The work function and density of states near the Fermi level of films that contain silver as calculated

The table below lists 12 films that contain silver together with their work function and density of states near the Fermi level, all of which were calculated with PBE in PySCF 2.15.1.

```
crystal         crystal structure                     film  work function (eV)  DOS within 0.2 eV of the Fermi level (states/eV per atom)
AgAs2(001)                   Pnnm                   11.3 Å                4.19                                                      0.330
Al2Ag2Sn(001)                   –  10 Å, Sn at the surface                4.06                                                      0.337
AgAu(101)                       –  10 Å, Ag at the surface                4.83                                                      0.305
AgPd5(10-10)                    –  14 Å, Ag at the surface                4.74                                                      1.855
AgAu2Pt(101)                    –  10 Å, Pt at the surface                5.46                                                      0.458
AgAu2Pt2(001)                   –   7 Å, Pt at the surface                5.27                                                      0.682
AlAg(11-20)                  R-3m                    7.4 Å                4.44                                                      0.340
TaAg3(111)             Cu3Au type                    9.6 Å                4.40                                                      1.532
InAgAu3(11-20)               P3m1                    4.6 Å                4.76                                                      0.282
AgAu4(001)                      –   7 Å, Au at the surface                4.96                                                      0.262
AgTe2Se(100)               I4/mmm                    8.8 Å                4.70                                                      0.508
AgPt2(111)                      –   7 Å, Pt at the surface                5.96                                                      1.315
```

For this set of crystals, the density of states near the Fermi level and the work function vary largely independently of one another. The density of states near the Fermi level ranges from 0.262 states/eV per atom for AgAu4(001) up to 1.855 states/eV per atom for AgPd5(10-10), so these two crystals mark the lowest and the highest density of states near the Fermi level in the table.